# Point defects in crystals that contain cobalt: maximum atomic spin moment and density of states near the Fermi level

This page gathers maximum atomic spin moment and density of states near the Fermi level for 8 point defects in crystals that contain cobalt. None of these numbers are measured. They come from LDA calculations run in FLEUR. The geometries come from an earlier relaxation with PBE.

```
crystal	crystal structure	defect	max. spin moment of an atom (μB)	DOS within 0.4 eV of the Fermi level (states/eV per atom)
Mn3Co3Pt2	P4mm	25% Au	3.234	1.4
Fe3Co2Pt	P2/m	25% Ni	2.714	1.0
CoNiPd2	P4/mmm	12.5% Cu	1.968	1.5
Co3Ni2Pt2	I4/mmm	25% Ag	1.751	1.4
Co2Ag	CdI2 type	25% Au	1.744	1.0
Co2Pd	I4/mmm	20% Ni	1.730	1.2
Co2NiCu3	P-3m1	25% Pd	1.659	0.9
LaCo2Ge2	I4/mmm	25% Bi	0.703	0.9
```

- The largest maximum atomic spin moment in the table belongs to Mn3Co3Pt2 with 25% Au (3.234 μB). The smallest maximum atomic spin moment belongs to LaCo2Ge2 with 25% Bi (0.703 μB).
- On the whole, a larger maximum atomic spin moment goes with a higher density of states near the Fermi level in this table. Expect some exceptions.
- Not every pair follows this. For Fe3Co2Pt with 25% Ni the maximum atomic spin moment is 2.714 μB and the density of states near the Fermi level is 1.0 states/eV per atom. For Co3Ni2Pt2 with 25% Ag they are 1.751 μB and 1.4 states/eV per atom. So the larger maximum atomic spin moment here comes with the lower density of states near the Fermi level.
- Averaged over the 3 crystals that contain platinum, the maximum atomic spin moment is 2.566 μB, compared with 1.561 μB for the rest.